VASP calculations at the PBEsol level gave the effective hole mass and effective electron mass of the 11 crystals that contain zinc listed here.

```json
[
  {"crystal": "ZnBe2Cd3Se6", "structure": "P1", "hole mass (mₑ)": 0.271, "electron mass (mₑ)": 0.12},
  {"crystal": "MgZn2Se2S", "structure": "Cmc2_1", "hole mass (mₑ)": 0.394, "electron mass (mₑ)": 0.15},
  {"crystal": "MgZn7S8", "structure": "Pm", "hole mass (mₑ)": 0.450, "electron mass (mₑ)": 0.18},
  {"crystal": "Mg2ZnCdSeS3", "structure": "Amm2", "hole mass (mₑ)": 0.459, "electron mass (mₑ)": 0.19},
  {"crystal": "Zn5HgS6", "structure": "P3m1", "hole mass (mₑ)": 0.502, "electron mass (mₑ)": 0.15},
  {"crystal": "ZnHgSiSe4", "structure": "I-4", "hole mass (mₑ)": 0.560, "electron mass (mₑ)": 0.12},
  {"crystal": "Zn3BeO4", "structure": "P3m1", "hole mass (mₑ)": 0.702, "electron mass (mₑ)": 0.24},
  {"crystal": "Zn2Be3Cd2S7", "structure": "R3m", "hole mass (mₑ)": 0.707, "electron mass (mₑ)": 0.26},
  {"crystal": "ZnSiH2O4", "structure": "Pm", "hole mass (mₑ)": 1.311, "electron mass (mₑ)": 0.36},
  {"crystal": "HfZnO3", "structure": "R-3c", "hole mass (mₑ)": 1.443, "electron mass (mₑ)": 0.38},
  {"crystal": "Sc2Zn2GaInO8", "structure": "Cm", "hole mass (mₑ)": 2.008, "electron mass (mₑ)": 0.26}
]
```

- The 4 crystals that contain oxygen have a mean effective electron mass of 0.31 mₑ, the others one of 0.17 mₑ.
- Where the effective electron mass is larger, the effective hole mass is mostly larger as well.
- Compare MgZn7S8 and ZnHgSiSe4: the effective electron mass is 0.18 mₑ against 0.12 mₑ, the effective hole mass 0.450 mₑ against 0.560 mₑ, so MgZn7S8 combines a larger effective electron mass with an effective hole mass that is smaller.